**Density and lattice parameter a across a set of crystals of space group P3m1 that contain phosphorus**

Calculations with PBE in Quantum ESPRESSO provide the density and lattice parameter a of the 12 crystals of space group P3m1 that contain phosphorus gathered in the table below.

| crystal | density (g/cm³) | a (Å) |
|---|---|---|
| Al3As2P | 3.202 | 4.00 |
| Al2InP3 | 3.208 | 3.99 |
| ScInPN | 4.288 | 3.83 |
| Ga3InAsP3 | 4.447 | 4.00 |
| Ga3As2P | 4.744 | 4.01 |
| Ga3SbAsP | 4.885 | 4.12 |
| Ga3AsPN | 4.906 | 3.74 |
| GaIn2As2P | 4.997 | 4.22 |
| InBPN | 5.009 | 3.38 |
| In2SbP | 5.088 | 4.44 |
| In3As2P | 5.098 | 4.32 |
| GaBiAsP | 5.583 | 3.97 |

- The lattice parameter a and the density of these crystals do not appear to be related in any clear way.
- The lattice parameter a increases throughout the series Al3As2P 4.00 Å, Ga3As2P 4.01 Å, In3As2P 4.32 Å, in which one element descends its group of the periodic table.
- The largest lattice parameter a in the table belongs to In2SbP and the smallest to InBPN, the two values being 4.44 Å and 3.38 Å.
- Averaged over the 3 crystals that contain nitrogen, the lattice parameter a comes to 3.65 Å, compared with 4.12 Å for the remainder.

Whether all of these crystals can be made is not something these calculations can tell, and several of them are known only on paper.